This table collects calculated density of states near the Fermi level and density for 8 crystals of space group Pmm2 that contain antimony, obtained with LDA in SIESTA.

| crystal | DOS within 0.2 eV of the Fermi level (states/eV per atom) | density (g/cm³) |
|---|---|---|
| Na3Sb | 0.228 | 2.98 |
| AlBSbAs | 0.043 | 4.77 |
| AlBSbN | 0.246 | 5.11 |
| In3Sb | 0.428 | 7.58 |
| In2Ni3Cu3Sb2 | 0.374 | 8.94 |
| HfTiCuSb3 | 0.631 | 9.17 |
| In2Ni3Pd3Sb2 | 0.510 | 9.63 |
| Ag3Sb | 0.265 | 10.14 |

Crystals with a higher density of states near the Fermi level mostly have a higher density as well. Compared with Ag3Sb, In3Sb has a higher density of states near the Fermi level (0.428 states/eV per atom against 0.265 states/eV per atom) but a lower density (7.58 g/cm³ against 10.14 g/cm³), which runs against the trend. Ag3Sb has the highest density in the table, 10.14 g/cm³, and Na3Sb has the lowest, 2.98 g/cm³.